## The minimum direct gaps of crystals that contain tellurium

Calculations with rev-vdW-DF2 in Quantum ESPRESSO 7.5 gave the minimum direct gaps of 11 crystals that contain tellurium. These values are collected in the table. The column of mean atomic mass is not output of the calculations. It is taken from the formula.

```
crystal             mean atomic mass (u)  minimum direct gap (eV)
Pb4TeSe2S (Pmm2)                  143.30                    0.148
BiSbTe2Se (R3m)                   132.98                    0.326
Sb2Te3 (P-3m1)                    125.26                    0.204
GeSnTe2 (P2_1/m)                  111.63                    0.346
Sc4CdTe7 (P-3m1)                   98.79                    1.095
GaAsP2Te6 (P2_1)                   97.22                    0.281
WMo3Te4S4 (Pm)                     92.53                    1.044
Mo2TeSe2S (P3m1)                   84.92                    0.727
Ge4TeSe3 (Cmc2_1)                  81.88                    0.671
Mo4Te2Se3S3 (P3m1)                 81.01                    0.783
Al4TeSe2S (P3m1)                   53.19                    1.149
```

Crystals with a larger minimum direct gap mostly have a lower mean atomic mass. Sc4CdTe7 and Ge4TeSe3 break the tendency. With 1.095 eV, the minimum direct gap of Sc4CdTe7 is larger than the 0.671 eV of Ge4TeSe3. Its mean atomic mass, 98.79 u, is higher than the 81.88 u of Ge4TeSe3.